This section treats 14 crystals of space group P-3m1. The table gives their mean nearest-neighbour distance and formation energy, each computed with PW91 in VASP 6.6.1.

| crystal | mean nearest-neighbour distance (Å) | formation energy (eV/atom) |
|---|---|---|
| TiAl | 2.793 | -0.16 |
| Cu2AuBi3 | 2.760 | 0.04 |
| CuAuSn2 | 2.708 | -0.12 |
| Cu2AuSn3 | 2.679 | -0.09 |
| NbAl2Ru3 | 2.626 | -0.63 |
| TiAl2Ru3 | 2.604 | -0.73 |
| Al2CuRu3 | 2.575 | -0.27 |
| AlIr2Si2 | 2.430 | -0.60 |
| AlCo2Si2 | 2.292 | -0.54 |
| Ti3Nb3Al2C4 | 2.268 | -0.76 |
| ZrHfMo4N6 | 2.206 | -0.74 |
| WMoN2 | 2.186 | -0.35 |
| Ba3SrNb2O9 | 2.178 | -3.03 |
| ZrTiMo4N6 | 2.178 | -0.78 |

As a rule, though not without exception, the crystals with the higher formation energy also show the larger mean nearest-neighbour distance. WMoN2 and TiAl2Ru3 depart from the trend. With a formation energy of -0.35 eV/atom, WMoN2 exceeds TiAl2Ru3 (-0.73 eV/atom), yet the mean nearest-neighbour distance of WMoN2, 2.186 Å, is smaller than that of TiAl2Ru3, 2.604 Å. Likewise, Cu2AuSn3 reaches a higher formation energy than TiAl (-0.09 eV/atom versus -0.16 eV/atom) and still has a smaller mean nearest-neighbour distance, with 2.679 Å against 2.793 Å.